**Formation energy and volume per atom of crystals that contain tin**

Using SevenNet with SevenNet-l3i5, we obtained the formation energy and volume per atom of 14 crystals that contain tin, listed in the table below. No calculation was needed for the mean atomic mass, which follows from the formula.

| crystal | structure | mean atomic mass (u) | formation energy (eV/atom) | volume per atom (Å³) |
|---|---|---|---|---|
| Ag3Pt3SnSb | Pmm2 | 144 | -0.163 | 18.54 |
| SnPbTeSe | P4/mmm | 133 | -0.388 | 31.75 |
| Pd3PtGe2Sn2 | Pm | 112 | -0.495 | 18.43 |
| SnPb2S3 | I4/mmm | 105 | -0.495 | 26.38 |
| Ba2TiSnSe6 | P4/mmm | 92 | -1.146 | 28.83 |
| LiPd2Sn | Heusler | 85 | -0.655 | 16.07 |
| Sn2Pb2N3F3 | Pmmm | 75 | -0.578 | 15.12 |
| SnC | WC type | 65 | 1.539 | 15.10 |
| SrSn2PbO6 | P4/mmm | 63 | -1.763 | 13.99 |
| HfGeSn2O8 | P-1 | 51 | -2.068 | 11.91 |
| BaCaSn2O6 | Amm2 | 51 | -2.132 | 14.18 |
| SnO2 | fluorite | 50 | -1.395 | 11.34 |
| ZrGe3Sn2O9 | P-3m1 | 46 | -1.403 | 14.11 |
| CaTi2SnO6 | Fm-3m | 35 | -2.624 | 12.03 |

Crystals with a higher mean atomic mass mostly have a higher formation energy as well. Pd3PtGe2Sn2 and SnC go against this tendency. Pd3PtGe2Sn2 has the higher mean atomic mass (112 u against 65 u), yet its formation energy, -0.495 eV/atom, is lower than that of SnC, 1.539 eV/atom. Crystals that contain oxygen (6 in the table) reach a mean formation energy of -1.897 eV/atom, compared with -0.298 eV/atom for the rest. SnC reaches the highest formation energy in the table (1.539 eV/atom), while CaTi2SnO6 has the lowest (-2.624 eV/atom).

A calculation of this kind does not establish that a crystal can be made. Several of the crystals listed exist only on paper.